Calculated outward shift of the neighbours, maximum shift of a host atom and defect formation energy of point defects in crystals that contain silicon

For 14 point defects in crystals that contain silicon, outward shift of the neighbours, maximum shift of a host atom and defect formation energy were calculated with PET-OMat-S, using UPET 0.3.1.

```
crystal,crystal structure,defect,mean outward shift of neighbours (Å),max. shift of a host atom (Å),defect formation energy (eV)
SrAl2Si2,P-3m1,"Sr vacancy, cell of 29 atoms",-0.01,0.0,3.15
SiC,P3m1,"C vacancy (site 1 of 5), cell of 39 atoms",0.06,0.1,3.05
VNiSi,half-Heusler,"V vacancy, cell of 23 atoms",0.07,0.1,0.58
YNbBe2Si2,P-3m1,"Be-on-Si antisite, +2% biaxial strain in the (0001) plane, cell of 24 atoms",-0.06,0.1,1.07
ZrSiC2,Pmc2_1,"C vacancy (4-fold site), cell of 31 atoms",0.03,0.1,0.48
PdRuSi4,R-3m,"Si vacancy (10-fold site), cell of 23 atoms",-0.01,0.1,1.28
PdSi,Pnma,"Si-on-Pd antisite, cell of 32 atoms",0.03,0.1,1.55
ScTaRu2Si2,Pmn2_1,"Ru-on-Ta antisite, cell of 24 atoms",-0.03,0.2,0.73
SiGe,Imm2,"Si vacancy, cell of 31 atoms",-0.19,0.3,2.79
Si7Sn2C,Cm,"C-on-Sn antisite (site 1 of 2), cell of 30 atoms",-0.53,0.6,0.88
SiO2,P3_121,"O vacancy, cell of 26 atoms",-0.33,0.7,1.12
Si5C,P-6m2,"Si vacancy (site 1 of 5), cell of 35 atoms",0.44,0.7,1.88
Mg2SiGeO6,Cm,"Mg vacancy (4-fold site), cell of 29 atoms",-0.19,0.7,5.88
Si2Ge3SnN8,Imm2,"Si vacancy, cell of 27 atoms",0.44,0.8,8.19
```

The defect formation energy does not follow the outward shift of the neighbours in any clear way here. Neutral defects only. Atoms are exchanged with the pure elements.